For 14 crystals of space group Cm that contain selenium, the formation energy, volume per atom and density were calculated with PET-OMAD-S, using UPET, and are given in the following table.

```
crystal,formation energy (eV/atom),volume per atom (Å³),density (g/cm³)
Cd6HgTe6Se,-0.3643,33.36,6.114
Cd8Te6SeS,-0.4167,32.14,5.734
Pb7Te3Se3S,-0.4453,30.21,8.253
Pb4Te2SeS,-0.2672,29.63,8.372
Cd3Pb9Te6SeS5,-0.4243,28.05,7.911
Mg4TeSe3,-1.1066,27.82,3.445
ZnCd3TeSe2S,-0.5350,27.11,5.513
GaIn3Te3Se,-0.3045,26.80,6.785
MgHg3Se2S2,-0.4520,26.28,6.699
MgCd3Se2S2,-0.7645,25.85,4.687
Mg6TeSe2S3,-1.2370,25.30,2.886
Mg2ZnCdSeS3,-1.0208,23.00,3.624
MgZn3Se2S2,-0.8554,21.58,4.256
LiAsSe2,-0.5541,20.54,4.847
```

- The highest density in the table belongs to Pb4Te2SeS, with 8.372 g/cm³, and the lowest to Mg6TeSe2S3, with 2.886 g/cm³.
- The density and the formation energy tend to rise together across the table.
- An exception is Pb7Te3Se3S compared with Cd6HgTe6Se. Although Pb7Te3Se3S has the higher density, 8.253 g/cm³ against 6.114 g/cm³, its formation energy of −0.4453 eV/atom is lower than the −0.3643 eV/atom of Cd6HgTe6Se.
- A mean density of 8.179 g/cm³ is found for the 3 crystals that contain lead, and one of 4.963 g/cm³ for the rest.
- Descending the group in the series MgZn3Se2S2 4.256 g/cm³, MgCd3Se2S2 4.687 g/cm³, MgHg3Se2S2 6.699 g/cm³, the density grows from each member to the next.